**Calculated change in volume per atom, substitution energy and distance to the site's neighbours of cobalt-doped crystals that contain germanium**

The following table collects calculated values of the change in volume per atom, substitution energy and distance to the site's neighbours for 11 cobalt-doped crystals that contain germanium. Each value was obtained with MACE-MPA-0, as implemented in MACE 0.3.16.

| crystal | crystal structure | defect | change in volume (%) | substitution energy (eV) | mean distance to neighbours (Å) |
|---|---|---|---|---|---|
| Ni4Pt4Si5Ge3 | Pm | Co-doped, cell of 32 atoms | -0.235 | -0.1 | 2.57 |
| Ni2Ge | P6_3/mmc | Co-doped, cell of 36 atoms | -0.178 | 0.3 | 2.63 |
| CdGeP2 | I-42d | Co-doped, cell of 32 atoms | -2.030 | 0.3 | 2.17 |
| Ru4Si3Ge | R3 | Co-doped, cell of 32 atoms | -1.005 | 0.3 | 2.68 |
| Si4Ge3C | R3m | Co-doped, +3% biaxial strain in the (111) plane, cell of 32 atoms | -0.953 | 0.7 | 1.85 |
| Ni4Pd3SiGe4 | I4mm | Co-doped, cell of 24 atoms | -1.969 | 1.0 | 2.63 |
| SiGe2Sn | Pm | Co-doped, cell of 24 atoms | -0.442 | 1.0 | 2.31 |
| PdIrGe | P4/nmm | Co-doped, cell of 24 atoms | -0.904 | 1.1 | 2.44 |
| Si7Ge | P-4m2 | Co-doped, cell of 32 atoms | -1.014 | 1.1 | 2.23 |
| GeTe | R3m | Co-doped, cell of 32 atoms | -2.037 | 1.3 | 2.93 |
| Ni4Si3Ge | Pm | Co-doped, cell of 32 atoms | 0.159 | 1.8 | 2.49 |

- The change in volume per atom ranges from -2.037 % for Co-doped GeTe to 0.159 % for Co-doped Ni4Si3Ge.
- Knowing the change in volume per atom of a crystal in this table says little about its substitution energy.
- Co-doped CdGeP2 and Co-doped GeTe have nearly the same change in volume per atom, at -2.030 % and -2.037 %. Their substitution energies, however, differ clearly: 0.3 eV and 1.3 eV.

Only neutral defects are considered. The energies assume that atoms are exchanged with the pure elements.